# Films that contain magnesium: electron affinity and band gap

Entries: 7 films that contain magnesium. For each, electron affinity and band gap as calculated with HSE06@PBE (GPAW). Crystal structures were relaxed with PBEsol before these calculations.

| crystal | crystal structure | film | electron affinity (eV) | band gap (eV) |
|---|---|---|---|---|
| CaMgO2(10-10) | R-3m | 5.5 Å | 2.04 | 3.7 |
| MgO(110) | rock salt | 13.4 Å | 2.25 | 3.7 |
| CaMg2Bi2(0001) | P-3m1 | 15.2 Å | 2.79 | 1.2 |
| MgZn3Se2S2(11-20) | P3m1 | 5.9 Å | 3.12 | 3.6 |
| MgZn2Te2Se(010) | Imm2 | 6.4 Å | 3.43 | 2.2 |
| MgWO4(001) | P2/c | 7.4 Å | 3.48 | 4.6 |
| Mg2Pt3O8(0001) | R-3m | 9.7 Å | 4.80 | 3.5 |

Electron affinity and band gap show no consistent trend here. The largest electron affinity belongs to Mg2Pt3O8(0001) (4.80 eV) and the smallest to CaMgO2(10-10) (2.04 eV). MgZn2Te2Se(010) and MgWO4(001) match closely in electron affinity (3.43 eV vs 3.48 eV) while differing in band gap (2.2 eV vs 4.6 eV).